## Calculated density and maximum atomic spin moment for crystals that contain barium

Take 9 crystals that contain barium. Their density and maximum atomic spin moment were worked out with PBEsol in VASP 6.6.1, and that is what the table shows.

| crystal | structure | density (g/cm³) | max. spin moment of an atom (μB) |
|---|---|---|---|
| BaMn2Bi2 | I4/mmm | 8.133 | 3.674 |
| Ba2Mn3As2O2 | I4/mmm | 6.609 | 3.394 |
| BaCrS2 | P4/nmm | 4.582 | 3.348 |
| Ba2MnMoO6 | P4/mmm | 6.826 | 3.289 |
| BaMnSO2 | P4/mmm | 5.678 | 2.984 |
| Ba2FeHgO4 | P4/mmm | 6.809 | 2.675 |
| Ba2SrRuS6 | R-3 | 4.368 | 1.202 |
| Ba2CeMoS6 | P4/mmm | 4.647 | 0.940 |
| BaFe4Sb12 | Im-3 | 8.015 | 0.505 |

BaMn2Bi2 comes out with the highest density in the table, 8.133 g/cm³, while Ba2SrRuS6 has the lowest, 4.368 g/cm³. In this table the maximum atomic spin moment and the density don't show any clear relation to each other. BaCrS2 and Ba2MnMoO6 have nearly the same maximum atomic spin moment, 3.348 μB and 3.289 μB, yet their densities are clearly apart, at 4.582 g/cm³ and 6.826 g/cm³.